Results for films with (110) faces that contain sulfur: minimum direct gap and ionisation energy

Computed values of the minimum direct gap and ionisation energy are given for 14 films with (110) faces that contain sulfur. We used PBE within GPAW.

```
crystal         crystal structure                   film  minimum direct gap (eV)  ionisation energy (eV)
CdS(110)              zinc blende                 16.8 Å                    1.366                    5.99
PbSnS2(110)                Pmc2_1                  8.9 Å                    1.302                    4.69
LiGaS2(110)                 I-42d                 10.0 Å                    2.731                    6.32
TiS2(110)                  Pca2_1                 12.7 Å                    0.577                    5.56
Zn2TeS(110)                     –  9 Å, S at the surface                    1.086                    5.48
Li3PSe2S2(110)               Fmm2                  8.7 Å                    2.319                    5.91
SrS(110)                rock salt                  8.5 Å                    2.218                    4.21
HfReTe2S2(110)               Imm2                  5.3 Å                    0.508                    5.09
HfPtSe2S2(110)               Imm2                 15.8 Å                    0.361                    5.60
Cd2TeS(110)                     –  9 Å, S at the surface                    0.947                    5.53
TiSnS4(110)                  Imma                  7.6 Å                    0.627                    6.20
BaS(110)                rock salt                 13.7 Å                    2.025                    3.85
Pb3SeS2(110)               I4/mmm                  6.1 Å                    1.380                    4.45
AgPS3(110)                   C2/m                 11.3 Å                    1.648                    5.74
```

The minimum direct gap reaches its maximum of 2.731 eV for LiGaS2(110). Its minimum, 0.361 eV, belongs to HfPtSe2S2(110). No systematic dependence of the ionisation energy on the minimum direct gap appears in these data. We separate the 3 crystals that contain tellurium from the rest. Their mean minimum direct gap is 0.847 eV, against 1.505 eV for the others.